On the minimum direct gaps of crystals that contain barium

The table lists the minimum direct gaps of 6 crystals that contain barium, calculated with PBEsol+D3(BJ) in GPAW. The structures had been relaxed beforehand with HSE06. The mean atomic mass followed directly from the chemical formula.

| crystal | structure | mean atomic mass (u) | minimum direct gap (eV) |
|---|---|---|---|
| BaPb3O4 | I4mm | 103 | 2.3 |
| BaS2 | Immm | 67 | 1.3 |
| BaCu2O2 | I4_1/amd | 59 | 1.3 |
| BaSnF6 | R-3m | 46 | 5.1 |
| BaGeF6 | R-3m | 40 | 5.9 |
| BaSiF6 | R-3m | 35 | 7.5 |

- A higher mean atomic mass tended to go with a smaller minimum direct gap.
- This did not hold for BaPb3O4 and BaCu2O2. BaPb3O4 had a higher mean atomic mass (103 u, against 59 u for BaCu2O2), and yet its minimum direct gap was larger: 2.3 eV against 1.3 eV.
- Averaged over the 3 crystals that contain fluorine, the minimum direct gap was 6.2 eV, compared with 1.6 eV for the others.
- In the series BaSiF6 7.5 eV, BaGeF6 5.9 eV, BaSnF6 5.1 eV, where one element moved down its group, the minimum direct gap fell at each step.